## Table of minimum direct gaps for crystals of space group Fddd

The following table holds calculated values. It gives the minimum direct gaps for 10 crystals of space group Fddd. The calculations used HSE06@PBE in GPAW 26.7.0. The geometries come from an earlier relaxation with PBE, a separate method. The mean atomic mass is fixed by the composition. It was not calculated.

```
crystal,mean atomic mass (u),minimum direct gap (eV)
NaH2N,9.8,3.20
Na2SO4,20.3,6.79
InHO,43.9,3.36
Ag2SO4,44.5,3.09
Na2PtO3,48.2,3.15
LiAuO,73.3,1.39
Ba2AgSi3,77.8,0.24
LiAuS,78.7,2.14
K2Au2GeSe4,95.6,1.98
LiAuTe,110.5,2.36
```

Na2SO4 has the largest minimum direct gap in the table, at 6.79 eV. Ba2AgSi3 has the smallest, at 0.24 eV. Crystals with a higher mean atomic mass mostly have a smaller minimum direct gap. LiAuTe and LiAuO form an exception. LiAuTe has the higher mean atomic mass of the two, with 110.5 u against 73.3 u. Its minimum direct gap, however, is larger, with 2.36 eV against 1.39 eV. The mean minimum direct gap is 4.38 eV for the 3 crystals that contain sodium. It is 2.08 eV for all other crystals.